Mean nearest-neighbour distance and band gap across crystals that contain lead

The following table covers 6 crystals that contain lead and gives their mean nearest-neighbour distance and band gap as calculated with HSE06 in the unnamed code.

| crystal | mean nearest-neighbour distance (Å) | band gap (eV) |
|---|---|---|
| BaCa7Pb16 (Pm) | 3.224 | 0.0 |
| PbSe (rock salt) | 3.086 | 0.8 |
| PbSe (zinc blende) | 2.969 | 1.1 |
| La2SnPbO2 (P4mm) | 2.635 | 0.0 |
| PbZrO3 (Imma) | 2.199 | 3.2 |
| PbZrO3 (R3m) | 2.102 | 4.2 |

At 3.224 Å, the mean nearest-neighbour distance of BaCa7Pb16 is the largest in the set. PbZrO3 (R3m) has the smallest, 2.102 Å. The mean nearest-neighbour distance and the band gap mostly move in opposite directions across the table. One exception is PbSe (rock salt) compared with La2SnPbO2. Its mean nearest-neighbour distance is larger (3.086 Å against 2.635 Å), while its band gap is larger (0.8 eV against 0.0 eV).